## Table: maximum gap near the Fermi level, change in volume per atom and distance to the site's neighbours, antimony-doped crystals that contain silicon

Calculated maximum gap near the Fermi level, change in volume per atom and distance to the site's neighbours for 7 antimony-doped crystals that contain silicon (PBE, VASP).

| crystal | crystal structure | defect | max. gap near the Fermi level (eV) | change in volume (%) | mean distance to neighbours (Å) |
|---|---|---|---|---|---|
| SiGe | zinc blende | Sb-doped, cell of 32 atoms | 0.5 | 1.42 | 2.6052 |
| Si | Cmcm | Sb-doped, cell of 36 atoms | 0.4 | 1.43 | 2.5987 |
| Mg4SiGeO8 | P3m1 | Sb-doped, cell of 28 atoms | 1.5 | 6.51 | 2.3597 |
| Mg2SiGeO6 | R3 | Sb-doped, cell of 40 atoms | 2.6 | 2.70 | 2.1158 |
| Si3SnO8 | C2/m | Sb-doped, cell of 36 atoms | 1.7 | 5.80 | 2.0668 |
| Si2N2O | Cmc2_1 | Sb-doped, cell of 30 atoms | 2.3 | 3.39 | 2.0574 |
| Zr2TiSiO8 | I-4m2 | Sb-doped, cell of 48 atoms | 2.2 | 1.50 | 1.9709 |

Most crystals with a larger distance to the site's neighbours have a smaller maximum gap near the Fermi level, but the trend is not strict. Against the trend, Sb-doped Mg2SiGeO6 has a maximum gap near the Fermi level of 2.6 eV, larger than the 2.2 eV of Sb-doped Zr2TiSiO8, even though its distance to the site's neighbours of 2.1158 Å is larger than the 1.9709 Å of Sb-doped Zr2TiSiO8. Sb-doped Mg2SiGeO6 has the largest maximum gap near the Fermi level, at 2.6 eV. Sb-doped Si has the smallest, at 0.4 eV.